Net spin moments per atom: results for crystals that contain manganese

The table below lists net spin moments per atom for 11 crystals that contain manganese, calculated with r2SCAN in the unnamed code. Structural relaxation was done separately, with LDA, before these runs. Mean atomic mass comes directly from the chemical formula, not from the calculations.

```json
[
  {"crystal": "Mn7CuC2 (P4/mmm)", "net moment per atom (μB)": 1.88, "mean atomic mass (u)": 47.21},
  {"crystal": "MnFe2Ni5Pt4 (Pmm2)", "net moment per atom (μB)": 1.28, "mean atomic mass (u)": 103.37},
  {"crystal": "MnZnTe2 (R3m)", "net moment per atom (μB)": 1.25, "mean atomic mass (u)": 93.88},
  {"crystal": "MnFe5Se6 (P-3m1)", "net moment per atom (μB)": 0.79, "mean atomic mass (u)": 67.33},
  {"crystal": "La4Mn7CoGe4 (R3m)", "net moment per atom (μB)": 0.78, "mean atomic mass (u)": 80.60},
  {"crystal": "MnPt2Se3 (P-3m1)", "net moment per atom (μB)": 0.76, "mean atomic mass (u)": 113.67},
  {"crystal": "LaMnCoGe (R3m)", "net moment per atom (μB)": 0.76, "mean atomic mass (u)": 81.35},
  {"crystal": "MnMoN2 (P6_3/mmc)", "net moment per atom (μB)": 0.66, "mean atomic mass (u)": 44.73},
  {"crystal": "MnCoNi3Pt3 (P-4m2)", "net moment per atom (μB)": 0.18, "mean atomic mass (u)": 109.40},
  {"crystal": "RbVMnO6 (Imma)", "net moment per atom (μB)": 0.11, "mean atomic mass (u)": 31.93},
  {"crystal": "MnAuSb (P4/nmm)", "net moment per atom (μB)": 0.00, "mean atomic mass (u)": 124.56}
]
```

Net spin moment per atom is largest for Mn7CuC2 (1.88 μB) and smallest for MnAuSb (0.00 μB). No clear link between mean atomic mass and net spin moment per atom appears in these data.